Each row gives one of 6 films with (100) faces. The columns hold the ionisation energy, minimum direct gap and surface energy, as calculated with PBE in the unnamed code.

| crystal | crystal structure | film | ionisation energy (eV) | minimum direct gap (eV) | surface energy (J/m²) |
|---|---|---|---|---|---|
| Rb2SnO2(100) | P2_12_12_1 | 5.9 Å | 2.88 | 1.9 | 0.072 |
| Ag2S(100) | Cmcm | 6.9 Å | 5.29 | 1.8 | 0.263 |
| ZnHg2TeS2(100) | Imm2 | 6.4 Å | 5.58 | 1.2 | 0.201 |
| Li3AgBrCl3(100) | I4mm | 12.9 Å | 5.79 | 3.3 | 0.119 |
| ZnSiO3(100) | C2/m | 5.0 Å | 6.52 | 2.1 | 1.101 |
| KAlF4(100) | I-4m2 | 7.3 Å | 9.07 | 6.4 | 0.158 |

The highest ionisation energy here is 9.07 eV, for KAlF4(100). The lowest is 2.88 eV, for Rb2SnO2(100). Where the ionisation energy is higher, the minimum direct gap is mostly larger too. Compare ZnHg2TeS2(100) with Rb2SnO2(100). The ionisation energy of ZnHg2TeS2(100) is higher, at 5.58 eV versus 2.88 eV. Its minimum direct gap, at 1.2 eV versus 1.9 eV, is smaller all the same.